**Calculated elastic constant C12, mean nearest-neighbour distance and shear modulus of crystals of space group Pm-3m**

Calculated values of elastic constant C12, mean nearest-neighbour distance and shear modulus are reported here for 16 crystals of space group Pm-3m. They were obtained with UPET at the PET-OMat-S level. Unlike the other columns, the mean atomic mass is obtained from the formula alone and not from the calculations.

```
crystal   mean atomic mass (u)  C12 (GPa)  mean nearest-neighbour distance (Å)  shear modulus (GPa)
ScAl3N4                     23     137.45                               2.1098               174.82
ScRu3C                      72     113.16                               2.2077               145.39
TiO                         32      96.12                               2.0360               124.77
InFe3C                      59      53.03                               2.0850                94.83
Sc3SnC                      53      42.64                               2.4552                79.54
MgMn3C                      40      65.40                               2.1065                67.88
Sc3SnN                      54      56.69                               2.4170                66.79
ZnNi3C                      51     118.64                               2.0365                64.78
Ni3AgN                      60     134.14                               2.0679                63.21
Ni3AgC                      59     127.94                               2.0698                62.96
Mg3PbS4                     51      28.98                               2.7474                40.26
Fe3PdN                      58     125.83                               2.0963                39.21
Mg4N                        22      42.33                               2.3879                38.47
Sr4TeSe3                    89      14.36                               3.2107                25.09
GaCd3N                      84      57.99                               2.5213                 9.48
K8SeS3                      41       9.54                               3.2550                 8.49
```

The elastic constant C12 ranges from 9.54 GPa for K8SeS3 to 137.45 GPa for ScAl3N4. In most cases, a crystal whose mean nearest-neighbour distance is larger has an elastic constant C12 that is lower. ScAl3N4 and TiO provide a counterexample. The mean nearest-neighbour distance of ScAl3N4 is larger (2.1098 Å against 2.0360 Å), but the elastic constant C12 of ScAl3N4 is higher (137.45 GPa against 96.12 GPa).